## Computed mean nearest-neighbour distance, density of states near the Fermi level and minimum optical phonon frequency across crystals of space group C2/m

For this screening we calculated the mean nearest-neighbour distance, density of states near the Fermi level and minimum optical phonon frequency of 16 crystals of space group C2/m using PBEsol as implemented in the unnamed code, and the results are collected in the table.

```json
[
  {"crystal": "Ta2Cl", "mean nearest-neighbour distance (Å)": 2.58, "DOS within 0.2 eV of the Fermi level (states/eV per atom)": 0.62, "min. optical phonon at Γ (cm⁻¹)": -105.5},
  {"crystal": "Cu3AuSn4", "mean nearest-neighbour distance (Å)": 2.59, "DOS within 0.2 eV of the Fermi level (states/eV per atom)": 0.32, "min. optical phonon at Γ (cm⁻¹)": 50.8},
  {"crystal": "NiCuAg2Sn4", "mean nearest-neighbour distance (Å)": 2.61, "DOS within 0.2 eV of the Fermi level (states/eV per atom)": 0.35, "min. optical phonon at Γ (cm⁻¹)": 55.9},
  {"crystal": "BaSrRh4Ge4", "mean nearest-neighbour distance (Å)": 2.61, "DOS within 0.2 eV of the Fermi level (states/eV per atom)": 0.29, "min. optical phonon at Γ (cm⁻¹)": 64.9},
  {"crystal": "Ba2SrSi6", "mean nearest-neighbour distance (Å)": 2.67, "DOS within 0.2 eV of the Fermi level (states/eV per atom)": 0.29, "min. optical phonon at Γ (cm⁻¹)": 79.1},
  {"crystal": "Ga4Ni3", "mean nearest-neighbour distance (Å)": 2.40, "DOS within 0.2 eV of the Fermi level (states/eV per atom)": 0.46, "min. optical phonon at Γ (cm⁻¹)": 86.5},
  {"crystal": "V2GeC", "mean nearest-neighbour distance (Å)": 2.15, "DOS within 0.2 eV of the Fermi level (states/eV per atom)": 0.86, "min. optical phonon at Γ (cm⁻¹)": 89.5},
  {"crystal": "ZrTa2CrW2", "mean nearest-neighbour distance (Å)": 2.70, "DOS within 0.2 eV of the Fermi level (states/eV per atom)": 0.50, "min. optical phonon at Γ (cm⁻¹)": 95.5},
  {"crystal": "CaCu2Sn2", "mean nearest-neighbour distance (Å)": 2.65, "DOS within 0.2 eV of the Fermi level (states/eV per atom)": 0.36, "min. optical phonon at Γ (cm⁻¹)": 98.0},
  {"crystal": "Al5Ni", "mean nearest-neighbour distance (Å)": 2.70, "DOS within 0.2 eV of the Fermi level (states/eV per atom)": 0.39, "min. optical phonon at Γ (cm⁻¹)": 112.0},
  {"crystal": "TiTa2CrW2", "mean nearest-neighbour distance (Å)": 2.67, "DOS within 0.2 eV of the Fermi level (states/eV per atom)": 0.44, "min. optical phonon at Γ (cm⁻¹)": 116.8},
  {"crystal": "WAs2", "mean nearest-neighbour distance (Å)": 2.54, "DOS within 0.2 eV of the Fermi level (states/eV per atom)": 0.39, "min. optical phonon at Γ (cm⁻¹)": 118.1},
  {"crystal": "ZrHf2TiN4", "mean nearest-neighbour distance (Å)": 2.20, "DOS within 0.2 eV of the Fermi level (states/eV per atom)": 0.36, "min. optical phonon at Γ (cm⁻¹)": 129.7},
  {"crystal": "TaCo5", "mean nearest-neighbour distance (Å)": 2.43, "DOS within 0.2 eV of the Fermi level (states/eV per atom)": 1.15, "min. optical phonon at Γ (cm⁻¹)": 136.3},
  {"crystal": "Rh2Ru5", "mean nearest-neighbour distance (Å)": 2.64, "DOS within 0.2 eV of the Fermi level (states/eV per atom)": 1.04, "min. optical phonon at Γ (cm⁻¹)": 137.9},
  {"crystal": "MoP2", "mean nearest-neighbour distance (Å)": 2.38, "DOS within 0.2 eV of the Fermi level (states/eV per atom)": 0.22, "min. optical phonon at Γ (cm⁻¹)": 186.1}
]
```

Among these crystals, TaCo5 has the highest density of states near the Fermi level, at 1.15 states/eV per atom, while MoP2 has the lowest density of states near the Fermi level, at 0.22 states/eV per atom. The density of states near the Fermi level does not follow the minimum optical phonon frequency in any obvious way here. Negative values in this table of phonon frequencies are imaginary frequencies, listed with a minus sign by convention. Where they appear, the structure is not stable as given. Whether all of these crystals can be made is not something calculations of this kind can answer. Some exist only on paper.